Using CP2K 2026.2 with PBE, we calculated the bulk modulus and band gap of 11 crystals of space group C2/m. The table summarizes the values. The mean atomic mass is taken from the formula of each crystal and was not calculated.

| crystal | mean atomic mass (u) | bulk modulus (GPa) | band gap (eV) |
|---|---|---|---|
| Hf4ZnPt | 162.40 | 129.2 | 0.000 |
| Sr2ScTaO6 | 49.71 | 150.0 | 3.350 |
| Ti2WSnS8 | 54.56 | 37.0 | 0.000 |
| Nb2S5 | 49.44 | 30.0 | 0.000 |
| KYC4 | 29.34 | 41.1 | 2.153 |
| Nb2Se5 | 82.95 | 23.4 | 0.000 |
| Ge3Pb | 106.27 | 44.5 | 0.000 |
| K2LaScTe4 | 96.56 | 26.7 | 1.064 |
| SrHfC4 | 52.36 | 103.2 | 0.000 |
| Pb6SeS5 | 123.54 | 51.6 | 0.409 |
| Rb4PdPtC4 | 69.14 | 33.5 | 1.277 |

The band gap does not follow the bulk modulus in any clear way across this set. The bulk modulus ranges from 23.4 GPa for Nb2Se5 to 150.0 GPa for Sr2ScTaO6.

The band gaps from PBE are usually below the measured values.